Calculated effective electron mass, band gap and effective hole mass for crystals of space group P-4m2 that contain oxygen

Calculated effective electron mass, band gap and effective hole mass for 6 crystals of space group P-4m2 that contain oxygen (r2SCAN, GPAW). The mean atomic mass needs no calculation beyond the formula.

```
crystal,electron mass (mₑ),mean atomic mass (u),band gap (eV),hole mass (mₑ)
TaBiO4,0.87,76,1.419,0.8
HfSnO4,0.32,60,2.642,1.7
Hf4Ti2SiGeO16,1.77,49,4.313,5.7
Hf4SiGeSn2O16,0.52,55,3.912,1.5
ZnCdO2,0.08,52,0.341,0.2
Zr2Hf4SiGeO16,0.56,52,4.459,3.0
```

- The effective hole mass broadly follows the band gap: a larger band gap usually comes with a larger effective hole mass.
- The trend fails for Hf4SiGeSn2O16 and HfSnO4. Although the band gap of Hf4SiGeSn2O16 is larger (3.912 eV, against 2.642 eV), its effective hole mass is smaller, at 1.5 mₑ against 1.7 mₑ.
- Taking only the 3 crystals that contain germanium gives a mean band gap of 4.228 eV. All other entries give 1.467 eV.
- Of all entries, Zr2Hf4SiGeO16 shows the largest band gap (4.459 eV) and ZnCdO2 the smallest (0.341 eV).

These calculations do not show whether all of these crystals can be made. Some exist only on paper.